## Calculated values for crystals of space group F-43m, lattice parameter a and Fermi velocity

This memo covers 8 crystals of space group F-43m. Their lattice parameter a and Fermi velocity come from PBEsol calculations run in VASP and are given in the table that follows.

```
crystal,a (Å),mean Fermi velocity (×10⁵ m/s)
LiGaInPt,6.324,10.839
HfCoNiRu,6.023,1.870
ZnNiCuAu,5.935,7.475
Mn2FePt,5.851,1.893
NiCuRhRu,5.840,1.824
Fe2PtSi,5.818,3.502
AlCoCuRu,5.786,2.715
FeCoNi2,5.549,2.242
```

The Fermi velocity and the lattice parameter a of these crystals do not follow each other in any clear way.

Keep in mind that these calculations say nothing about whether every crystal listed can actually be made. Some are known only on paper.